The table lists the density and mean nearest-neighbour distance of 14 crystals of space group Cmcm. All values were calculated with MACE-MPA-0 in MACE 0.3.16.

| crystal | density (g/cm³) | mean nearest-neighbour distance (Å) |
|---|---|---|
| CrPO4 | 3.760 | 1.6170 |
| MgCrO4 | 3.047 | 1.7305 |
| ZrCoH3 | 6.482 | 1.7429 |
| Na2SeO4 | 3.045 | 1.8691 |
| LaNbAl2O7 | 4.863 | 1.9013 |
| Cr4O5 | 5.006 | 2.0503 |
| CaTi2O4 | 4.300 | 2.0688 |
| CoMo3B3 | 8.754 | 2.0910 |
| BaPdS2O | 5.162 | 2.2147 |
| CuSe | 5.840 | 2.4024 |
| CoCu3 | 8.811 | 2.4708 |
| Li2AgSb | 4.902 | 2.7849 |
| Th3Tl5 | 12.395 | 3.2025 |
| SrPb | 6.580 | 3.3241 |

Th3Tl5 has the highest density of the table, 12.395 g/cm³. Na2SeO4 has the lowest, 3.045 g/cm³. In most pairs of crystals, the one with the larger mean nearest-neighbour distance also has the higher density.

CaTi2O4 and ZrCoH3 go against this tendency. CaTi2O4 has the larger mean nearest-neighbour distance, 2.0688 Å against 1.7429 Å. Yet its density is lower, 4.300 g/cm³ against 6.482 g/cm³. Taken together, the 7 crystals that contain oxygen average 4.169 g/cm³ in density. The remaining crystals average 7.681 g/cm³. The mean nearest-neighbour distance is almost equal for CaTi2O4 and CoMo3B3, at 2.0688 Å and 2.0910 Å. The density is not. It is 4.300 g/cm³ for CaTi2O4 and 8.754 g/cm³ for CoMo3B3.